Crystals of space group R3m: formation energy and shear modulus

Here is a table of 10 crystals of space group R3m with their formation energy and shear modulus, all calculated with PBE in the unnamed code.

```
crystal       formation energy (eV/atom)  shear modulus (GPa)
MgZnSe2                           −0.967                20.16
Ti2GaNi2P                         −0.711                78.56
Al4P3N                            −0.577                43.65
Pb4TeSe3                          −0.502                13.40
Al2Ga2AsP3                        −0.501                46.73
NaSc3HgSbAs3                      −0.471                13.06
Sn4Se3S5                          −0.359                22.39
MnCdTe2                           −0.266                12.53
AlGa2In2Sb5                       −0.124                23.18
SiGe3Sn3C                          0.348                30.33
```

At the top end of the formation energy column sits SiGe3Sn3C with 0.348 eV/atom. At the bottom end sits MgZnSe2 with −0.967 eV/atom. Comparing the formation energy with the shear modulus across the table, no obvious trend shows up. A similar formation energy does not mean a similar shear modulus. Pb4TeSe3 has −0.502 eV/atom and Al2Ga2AsP3 has −0.501 eV/atom, yet the shear moduli are 13.40 GPa and 46.73 GPa. One caveat: whether all of these crystals can be made is not something this kind of calculation answers, and some exist only on paper.